The table lists change in volume per atom and distance to the site's neighbours for 8 chlorine-doped crystals. All values were calculated with GFN1-xTB in tblite 0.8.0.

<table>
<tr><th>crystal</th><th>crystal structure</th><th>defect</th><th>change in volume (%)</th><th>mean distance to neighbours (Å)</th></tr>
<tr><td>RuO2</td><td>Pa-3</td><td>Cl-doped, cell of 24 atoms</td><td>6.271</td><td>2.269</td></tr>
<tr><td>AlP</td><td>zinc blende</td><td>Cl-doped, cell of 54 atoms</td><td>3.031</td><td>2.725</td></tr>
<tr><td>Mo2SeS3</td><td>P3m1</td><td>Cl-doped, cell of 24 atoms</td><td>1.516</td><td>2.913</td></tr>
<tr><td>BP</td><td>wurtzite</td><td>Cl-doped, cell of 72 atoms</td><td>1.261</td><td>2.322</td></tr>
<tr><td>WS2</td><td>P6_3/mmc</td><td>Cl-doped, cell of 24 atoms</td><td>1.071</td><td>2.617</td></tr>
<tr><td>ZrMoS4</td><td>P-6m2</td><td>Cl-doped, −1.6% biaxial strain in the (0001) plane, cell of 24 atoms</td><td>0.624</td><td>2.573</td></tr>
<tr><td>ZrW3S8</td><td>P-6m2</td><td>Cl-doped, cell of 36 atoms</td><td>0.472</td><td>2.630</td></tr>
<tr><td>W2Se3S</td><td>P3m1</td><td>Cl-doped, cell of 24 atoms</td><td>0.255</td><td>2.558</td></tr>
</table>

At the top of the distance to the site's neighbours range is Cl-doped Mo2SeS3, with 2.913 Å. At the bottom is Cl-doped RuO2, with 2.269 Å. The distance to the site's neighbours and the change in volume per atom show no clear relation in this table. The 5 crystals that contain sulfur have a mean distance to the site's neighbours of 2.658 Å. The others average 2.439 Å.